The following table contains calculated values of mean nearest-neighbour distance, band gap and formation energy for 10 crystals of space group Imma that contain indium. The calculations were carried out in the unnamed code with PBEsol. The mean atomic mass in the table is not a result of the calculations. It follows directly from the formula.

| crystal | mean atomic mass (u) | mean nearest-neighbour distance (Å) | band gap (eV) | formation energy (eV/atom) |
|---|---|---|---|---|
| InRuPb | 141.03 | 2.78 | 0.0 | 0.231 |
| LaIn2 | 122.85 | 3.06 | 0.0 | -0.557 |
| BaIn2 | 122.32 | 3.14 | 0.0 | -0.545 |
| InAg | 111.34 | 2.82 | 0.0 | 0.015 |
| LiInTe2 | 94.24 | 2.92 | 0.0 | -0.496 |
| GaInCdO4 | 51.56 | 2.06 | 1.1 | -1.594 |
| ScInN2 | 46.95 | 2.25 | 0.7 | -0.895 |
| InGaZnO4 | 44.85 | 2.02 | 1.6 | -1.682 |
| MgGaInO4 | 38.98 | 2.02 | 2.2 | -2.043 |
| ZnAlInO4 | 38.74 | 1.97 | 2.1 | -2.066 |

A mean band gap of 1.8 eV is found for the 4 crystals that contain oxygen, and one of 0.1 eV for all the others. As a rule, crystals with a larger band gap are seen to have a lower formation energy, although there are exceptions. Not all crystals follow the trend, as MgGaInO4 and ZnAlInO4 show. The band gap is larger for MgGaInO4 (2.2 eV versus 2.1 eV), but the formation energy of MgGaInO4, -2.043 eV/atom, is higher than that of ZnAlInO4, -2.066 eV/atom.